### Crystals of space group R-3m: calculated minimum direct gaps

We calculated the minimum direct gaps of 16 crystals of space group R-3m with G0W0@PBE in VASP. The results are collected in the table. The crystal structures were relaxed beforehand with PBEsol. Mean atomic masses are obtained from the chemical formula, not from the calculations.

<table>
<tr><th>crystal</th><th>minimum direct gap (eV)</th><th>mean atomic mass (u)</th></tr>
<tr><td>B</td><td>2.2</td><td>11</td></tr>
<tr><td>CaCN2</td><td>6.1</td><td>20</td></tr>
<tr><td>NaScO2</td><td>6.9</td><td>25</td></tr>
<tr><td>AlCuO2</td><td>3.5</td><td>31</td></tr>
<tr><td>ScGaN2</td><td>4.1</td><td>36</td></tr>
<tr><td>NaNbN2</td><td>2.1</td><td>36</td></tr>
<tr><td>GaCuO2</td><td>3.0</td><td>41</td></tr>
<tr><td>ScInN2</td><td>3.3</td><td>47</td></tr>
<tr><td>NaIF2</td><td>5.9</td><td>47</td></tr>
<tr><td>BaSrF4</td><td>9.9</td><td>50</td></tr>
<tr><td>InCuO2</td><td>1.9</td><td>53</td></tr>
<tr><td>YInN2</td><td>2.6</td><td>58</td></tr>
<tr><td>CsKCl2</td><td>7.7</td><td>61</td></tr>
<tr><td>SrPbF4</td><td>7.4</td><td>62</td></tr>
<tr><td>PtPbF6</td><td>4.8</td><td>65</td></tr>
<tr><td>BaHgF4</td><td>4.6</td><td>69</td></tr>
</table>

Within this set, knowing the mean atomic mass of a crystal says little about its minimum direct gap. The mean minimum direct gap is 2.6 eV for the 3 crystals that contain indium and 5.2 eV for all others.